### Crystals that contain actinium: electronic permittivity and static permittivity

Using the unnamed code at the r2SCAN level, we obtain the electronic permittivity and static permittivity for 11 crystals that contain actinium. The table below summarizes them.

| crystal | electronic relative permittivity | static relative permittivity |
|---|---|---|
| AcI3 (P6_3/m) | 4.45 | 9.1 |
| AcCl3 (P6_3/m) | 3.20 | 7.9 |
| AcClO (P4/nmm) | 3.77 | 13.2 |
| AcBrO (P4/nmm) | 4.06 | 13.1 |
| Ac4BrCl3O4 (I4mm) | 3.84 | 13.4 |
| Ac2AsH2Br (P-3m1) | 6.76 | 15.2 |
| AcBr3 (P6_3/m) | 3.68 | 8.4 |
| Ac2BrClO2 (P4mm) | 3.90 | 13.3 |
| Ac4Br3ClO4 (I4mm) | 3.98 | 13.3 |
| Ac4AsPH4Br2 (C2/m) | 6.63 | 15.3 |
| Ac2PH2Br (P-3m1) | 6.50 | 15.3 |

We see a steady rise in the static permittivity when a single element moves down its group: AcCl3 7.9, AcBr3 8.4, AcI3 9.1. A higher electronic permittivity tends to go with a higher static permittivity in this table.

Compare AcI3 with Ac4BrCl3O4. The electronic permittivity of AcI3 is higher (4.45 against 3.84), while its static permittivity is lower (9.1 against 13.4). A mean static permittivity of 15.3 characterizes the 3 crystals that contain hydrogen, compared with 11.5 for the others.